For 8 crystals that contain tin, the volume per atom and density were calculated with MACE-MPA-0+D3(BJ) using MACE, and the results are collected below.

| crystal | structure | volume per atom (Å³) | density (g/cm³) |
|---|---|---|---|
| Si2SnO6 | C2 | 14.08 | 3.5 |
| MgSnS2 | I4mm | 20.95 | 4.1 |
| ZrSn2S6 | C2/m | 22.15 | 4.3 |
| Si2GeSnO8 | Imm2 | 9.44 | 5.5 |
| ZnSnSb2 | I-42d | 30.90 | 5.7 |
| Ti2SnPbO6 | I4mm | 13.92 | 6.2 |
| SrSnO3 | R-3c | 13.48 | 6.3 |
| ZrSnPb2O6 | P4mm | 14.42 | 8.3 |

No clear link between the volume per atom and the density shows up in these results. Density is mass per volume, and per atom that means the mean atomic mass over the volume per atom. If mass is given in u and volume in Å³, the factor 1.6605 converts the ratio to g/cm³.